Table of change in volume per atom, substitution energy and distance to the site's neighbours for boron-doped crystals that contain carbon

The change in volume per atom, substitution energy and distance to the site's neighbours shown here for 14 boron-doped crystals that contain carbon come from SevenNet-l3i5 calculations run in SevenNet 0.13.0.

```
crystal  crystal structure                                                               defect  change in volume (%)  substitution energy (eV)  mean distance to neighbours (Å)
Si3C                   R3m                                            B-doped, cell of 28 atoms                 -3.28                      -0.7                             1.65
MoSi4C5               P3m1                                            B-doped, cell of 40 atoms                 -1.85                       1.0                             1.75
Mn3SnC               Pm-3m                                            B-doped, cell of 35 atoms                  0.56                       0.4                             2.00
Si5C                  P3m1                                            B-doped, cell of 24 atoms                 -4.53                      -0.4                             2.02
ZrSiC2                 R3m  B-doped, +3.6% biaxial strain in the (0001) plane, cell of 28 atoms                  0.77                       1.4                             2.05
Mo2C                 P-31m                                            B-doped, cell of 27 atoms                  0.38                      -0.4                             2.15
Ge2SnC3                 Cc                                            B-doped, cell of 36 atoms                  0.66                       0.1                             2.16
TaNbC2               P-3m1                                            B-doped, cell of 32 atoms                  0.56                       0.9                             2.21
TaNbC                 P3m1                                            B-doped, cell of 27 atoms                  0.48                       0.6                             2.24
TaC              rock salt                                            B-doped, cell of 32 atoms                  0.57                       0.1                             2.29
Ta2CN               Cmc2_1                                            B-doped, cell of 32 atoms                  0.66                       2.4                             2.30
ZrC               P6_3/mmc                                            B-doped, cell of 32 atoms                  0.94                       1.5                             2.35
Zr2InC            P6_3/mmc                                            B-doped, cell of 32 atoms                  0.75                       0.9                             2.37
Zr2SnC            P6_3/mmc                                            B-doped, cell of 32 atoms                  0.68                       0.8                             2.38
```

Substitution energy ranges from -0.7 eV for B-doped Si3C to 2.4 eV for B-doped Ta2CN. As a rule, a higher substitution energy goes with a larger change in volume per atom in this table, though not in every case. Against the tendency, B-doped MoSi4C5 has a higher substitution energy than B-doped Ge2SnC3 (1.0 eV against 0.1 eV) and still a change in volume per atom that is smaller, -1.85 % against 0.66 %. Substitution energy averages 1.1 eV among the 4 crystals that contain zirconium and 0.4 eV among the others.

Neutral defects are assumed throughout, and the energies are for exchange of atoms with the pure elements.